**Calculated minimum direct gap, lattice parameter b and formation energy for crystals of space group P2 that contain oxygen**

We have now calculated the minimum direct gap, lattice parameter b and formation energy for 11 crystals of space group P2 that contain oxygen, using PBE in CP2K, and the results are collected in the table. The mean atomic mass needs no calculation, since the formula fixes it.

| crystal | mean atomic mass (u) | minimum direct gap (eV) | b (Å) | formation energy (eV/atom) |
|---|---|---|---|---|
| YScTa2O8 | 52 | 4.2 | 5.7261 | -3.2874 |
| Sc2TaNbO8 | 41 | 3.6 | 5.7341 | -3.1631 |
| TaNbAl2O8 | 38 | 3.5 | 5.5073 | -2.8647 |
| ZnCdW2O8 | 56 | 3.1 | 5.9929 | -1.9210 |
| HfTi2SnO8 | 43 | 2.9 | 5.5096 | -2.7350 |
| ZrHfTi2O8 | 41 | 2.8 | 5.5193 | -3.2528 |
| Cd2WMoO8 | 53 | 2.5 | 6.0076 | -1.8209 |
| TaAl2SbO8 | 40 | 2.5 | 5.5283 | -2.3872 |
| ZrGePbO6 | 52 | 2.1 | 6.5719 | -1.6678 |
| TaVAl2O8 | 34 | 1.8 | 5.4766 | -2.7269 |
| SiGeSnPbO8 | 46 | 0.4 | 5.6686 | -1.4267 |

On the whole, the lattice parameter b follows the mean atomic mass upward, although some crystals may not fit the trend. Compare ZnCdW2O8 with ZrGePbO6. The mean atomic mass is higher for ZnCdW2O8 (56 u against 52 u), but the lattice parameter b of ZnCdW2O8 is smaller (5.9929 Å against 6.5719 Å). ZrGePbO6 comes out on top for lattice parameter b with 6.5719 Å, while TaVAl2O8 sits at the bottom with 5.4766 Å. If we take only the 3 crystals that contain aluminium, their mean lattice parameter b is 5.5041 Å, while the rest of the table averages 5.8413 Å.